The band gaps were calculated for 14 crystals of space group I4/m that contain oxygen. The method is SCAN. The program is VASP 6.6.1. The geometries used here were relaxed with another method, PBEsol. Note on the mean atomic mass: it is taken from the formula. It was not calculated.

\begin{tabular}{lrr}
\hline
crystal & band gap (eV) & mean atomic mass (u) \\
\hline
HfRuPb2O6 & 0.00 & 79.0 \\
HfTiPb2O6 & 2.59 & 73.7 \\
Ba2ZrPbO6 & 2.59 & 66.9 \\
TiRuPb2O6 & 0.00 & 65.9 \\
PbTiO3 & 2.61 & 60.6 \\
Ba2ZrSnO6 & 4.76 & 58.1 \\
Sr2HfSnO6 & 4.88 & 56.8 \\
Sr2HfRuO6 & 0.00 & 55.1 \\
Sr2TiPbO6 & 2.06 & 52.6 \\
Sr2TaGaO6 & 4.58 & 52.2 \\
Sr2ZrRuO6 & 0.00 & 46.4 \\
La2ScAlO6 & 4.02 & 44.6 \\
Sr2TiSnO6 & 3.52 & 43.8 \\
Sr2TiRuO6 & 0.00 & 42.0 \\
\hline
\end{tabular}

- Compare Ba2ZrPbO6 (mean atomic mass 66.9 u) with TiRuPb2O6 (mean atomic mass 65.9 u). The mean atomic mass is nearly the same. The band gap is not: 2.59 eV against 0.00 eV.
- Knowing the mean atomic mass does not help to predict the band gap in this set.
- The mean band gap is 0.00 eV for the crystals that contain ruthenium. There are 5 of them. The mean for all other crystals is 3.51 eV.